Crystals that contain niobium compared by density of states near the Fermi level and volume per atom

This entry covers 14 crystals that contain niobium. Their density of states near the Fermi level and volume per atom were calculated with r2SCAN, using VASP. Unlike the other columns, the mean atomic mass follows directly from the formula.

| crystal | mean atomic mass (u) | DOS within 0.2 eV of the Fermi level (states/eV per atom) | volume per atom (Å³) |
|---|---|---|---|
| TaNb3As2N2 (Pmm2) | 79.69 | 0.14 | 14.2 |
| TaNbP2 (P-6m2) | 83.95 | 0.16 | 15.9 |
| NbSi3Ge2C2 (Amm2) | 43.31 | 0.30 | 15.8 |
| Zr2NbCN2 (Imm2) | 52.56 | 0.31 | 11.9 |
| TiTaNbC3 (I4mm) | 59.63 | 0.32 | 10.9 |
| Zr2Nb2CN3 (P4mm) | 52.79 | 0.34 | 11.6 |
| Zr2Nb2CN3 (R-3m) | 52.79 | 0.34 | 11.6 |
| Ba2NbSnO6 (P4/mmm) | 58.23 | 0.38 | 14.3 |
| Ti2Nb3N5 (P-6m2) | 44.45 | 0.49 | 10.6 |
| Nb2SiC (Pmmn) | 56.48 | 0.51 | 14.2 |
| Ti5NbC2N2 (C2) | 38.43 | 0.58 | 11.8 |
| NbAlRhRu (P4mm) | 80.97 | 0.60 | 14.5 |
| TiTaNb2Cu4 (P4mm) | 83.60 | 0.72 | 14.8 |
| NbAlRu6 (P4/mmm) | 90.79 | 1.24 | 14.1 |

Of all entries, NbAlRu6 shows the highest density of states near the Fermi level (1.24 states/eV per atom). The lowest density of states near the Fermi level belongs to TaNb3As2N2 (0.14 states/eV per atom). Knowing the mean atomic mass of a crystal in this table says little about its density of states near the Fermi level.